Crystals of space group F-43m: net spin moments per atom

The net spin moments per atom given here for 7 crystals of space group F-43m are computed values. They come from PBE calculations carried out with Quantum ESPRESSO 7.5. All calculations start from structures that PBEsol had already relaxed. The mean atomic mass is given for reference. It is obtained from the formula, not from the calculations.

```
crystal     mean atomic mass (u)  net moment per atom (μB)
MgTi4CdO8                     33                      0.21
Al4FeHgS8                     44                      0.29
ZnIn4NiO8                     51                      0.14
ZrAlFe4                       57                      0.99
CaRuPbBiO6                    65                      0.30
Al4FeHgSe8                    71                      0.29
TiCo4W                        78                      0.20
```

The net spin moment per atom of ZrAlFe4 is the largest in this set, at 0.99 μB. At the other end, ZnIn4NiO8 has a net spin moment per atom of 0.14 μB. Within this set, the net spin moment per atom does not follow the mean atomic mass in any evident way.